Numerical experiment: density of states near the Fermi level, shear modulus and Debye temperature of crystals that contain scandium

For each of 8 crystals that contain scandium, the density of states near the Fermi level, shear modulus and Debye temperature were calculated with PBEsol in VASP 6.6.1 and entered in the table below.

```
crystal                DOS within 0.2 eV of the Fermi level (states/eV per atom)  shear modulus (GPa)  elastic Debye temperature (K)
ScPdSn (half-Heusler)                                                       0.94                34.93                         268.97
ScIr2 (cubic Laves)                                                         0.65               111.19                         362.50
CaScGeH (P-6m2)                                                             0.13                26.48                         343.94
Sc2GeS (R-3m)                                                               0.34                42.17                         391.25
ScCo2 (cubic Laves)                                                         1.33                59.35                         410.60
Sc2GaCo (P4/mmm)                                                            0.53                49.71                         392.10
Sc4CN3 (Pm-3m)                                                              0.24               139.94                         839.71
Sc3GaO (Pm-3m)                                                              0.58                74.72                         528.65
```

The Debye temperature and the shear modulus broadly go together: crystals whose Debye temperature is higher mostly have a higher shear modulus. ScCo2 and ScIr2 do not fit the pattern. With 410.60 K, ScCo2 has a higher Debye temperature than ScIr2 with 362.50 K, yet the shear modulus of ScCo2 (59.35 GPa) is lower than that of ScIr2 (111.19 GPa). The highest Debye temperature belongs to Sc4CN3 (839.71 K) and the lowest to ScPdSn (268.97 K).